Calculations with MACE-MPA-0, carried out in MACE 0.3.16, give the elastic constant C13 and bulk modulus of the 14 crystals of three elements listed below.

```
crystal    structure  C13 (GPa)  bulk modulus (GPa)
Fe2Ni3Pt      P4/mmm        166                 194
Ta3Nb3Si2        R32        158                 225
Ti4NbRu5        P4/m        158                 223
ErNbC2          R-3m        149                 228
BeGeN2         I-42d        141                 198
In3Ni9C       P4/mmm        122                 156
Hf4VC5        I4/mmm        121                 267
Ti3MoGe4          R3        120                 151
DyYN2         P4/mmm         83                 160
TaVB2          P-6m2         70                 167
YScSb         P4/nmm         39                  71
MgZn5Se6        P3m1         32                  55
BaAuBi      P6_3/mmc         22                  36
Y2TeO6           R-3        -23                  21
```

Of all the entries, Fe2Ni3Pt reaches the highest elastic constant C13 and Y2TeO6 the lowest elastic constant C13, at 166 GPa and -23 GPa respectively. In most cases, a crystal with a higher bulk modulus also has a higher elastic constant C13. An exception to the tendency is found in Hf4VC5 and Fe2Ni3Pt, where the bulk modulus is higher for Hf4VC5 (267 GPa versus 194 GPa) while the elastic constant C13 of Hf4VC5 is lower (121 GPa versus 166 GPa). Averaged over the 3 crystals that contain yttrium, the elastic constant C13 is 33 GPa. For the remaining crystals the mean is 114 GPa.